Calculated values of elastic constant C33, elastic constant C13 and maximum zone-centre phonon frequency without LO shift are given below for 15 crystals that contain silicon. All were obtained with SevenNet-l3i5 in SevenNet 0.13.0.

\begin{tabular}{lrrr}
\hline
crystal & C33 (GPa) & C13 (GPa) & max. phonon at Γ, no LO shift (cm⁻¹) \\
\hline
Nb3Co3Si2Ge (P-6) & 290.44 & 188 & 429.0 \\
CoIrSi4 (R-3m) & 252.94 & 157 & 368.0 \\
Co3WSi4 (R3) & 311.81 & 149 & 439.8 \\
FeNiRu2Si8 (R3m) & 235.40 & 141 & 409.5 \\
YTaSi2O8 (I-4m2) & 453.90 & 133 & 1036.1 \\
TaSi2C3 (P3m1) & 366.49 & 132 & 828.0 \\
PtSi5SnC5 (P3m1) & 400.33 & 102 & 824.6 \\
GaFe2Ag4Si (R-3m) & 151.70 & 89 & 184.4 \\
ZrSiC2 (P3m1) & 297.22 & 86 & 808.1 \\
Ru4Si3Ge (R3) & 256.30 & 76 & 416.4 \\
Zr3Si5C8 (P3m1) & 260.68 & 70 & 818.4 \\
LaZn3Si2 (P6/mmm) & 126.67 & 58 & 314.6 \\
Si2Sn3C (I-4m2) & 105.62 & 53 & 426.6 \\
SiGeSn2 (P-4m2) & 80.46 & 43 & 315.4 \\
Si6SnPb (P-42m) & 79.02 & 40 & 429.7 \\
\hline
\end{tabular}

A higher elastic constant C33 mostly goes with a higher maximum zone-centre phonon frequency without LO shift. One departure from this is found for CoIrSi4 compared with Si6SnPb. The elastic constant C33 is higher for CoIrSi4 (252.94 GPa against 79.02 GPa), but the maximum zone-centre phonon frequency without LO shift is lower (368.0 cm⁻¹ against 429.7 cm⁻¹).